Table of outward shift of the neighbours, defect formation energy and maximum shift of a host atom for point defects in crystals that contain silicon

Each row is one of 14 point defects in crystals that contain silicon. The columns hold the outward shift of the neighbours, defect formation energy and maximum shift of a host atom. We calculated them in the unnamed code with PBE.

```
crystal,crystal structure,defect,mean outward shift of neighbours (Å),defect formation energy (eV),max. shift of a host atom (Å)
Si3GeSn4O16,Imm2,"Sn vacancy (site 3 of 4), cell of 23 atoms",0.07,10.200,0.13
Ge2SiN4,Pm,"Ge vacancy (site 1 of 4), cell of 41 atoms",0.02,8.763,0.29
LuRu2Si2,I4/mmm,"Ru-on-Lu antisite, cell of 25 atoms",-0.01,4.024,0.08
Si,Cmcm,"Si vacancy (site 1 of 3), cell of 35 atoms",-0.15,3.503,0.41
CoNiSi4,R-3m,"Si-on-Co antisite, cell of 36 atoms",0.13,3.381,0.19
VSi2,P6_422,"Si vacancy, cell of 26 atoms",-0.03,2.261,0.16
Si5GeSn2,Cm,"Sn vacancy (next to 1 Ge, 2 Si and 1 Sn), cell of 31 atoms",-0.50,1.954,1.20
Ni3PtSi4,Pm,"Ni vacancy (site 2 of 3), cell of 31 atoms",-0.06,1.785,0.21
PtSi,Pnma,"Si-on-Pt antisite, cell of 32 atoms",0.02,1.634,0.26
NiPdSi2,P2_1/m,"Ni-on-Si antisite (6-fold site), cell of 32 atoms",0.13,1.435,0.24
SiGe2Sn3N8,Pm,"Sn-on-Ge antisite (site 2 of 2), cell of 28 atoms",0.14,1.185,0.23
Ti3TaSi3Ge,Pmm2,"Ta-on-Ge antisite, cell of 32 atoms",-0.03,0.814,0.21
ZrTiSi2,Pmn2_1,"Ti-on-Zr antisite, cell of 32 atoms",-0.04,0.475,0.07
TaSi5C6,P3m1,"Si-on-Ta antisite, cell of 48 atoms",-0.16,-0.420,0.22
```

- The largest maximum shift of a host atom belongs to the Sn vacancy in Si5GeSn2 (1.20 Å). The smallest maximum shift of a host atom belongs to the Ti-on-Zr antisite in ZrTiSi2 (0.07 Å).
- Sort the crystals by the maximum shift of a host atom, and the outward shift of the neighbours shows no clear pattern.
- The 3 crystals that contain tin have a mean maximum shift of a host atom of 0.52 Å. For the others the mean is 0.21 Å.

The defect energies are for neutral defects, with atoms exchanged with the pure elements.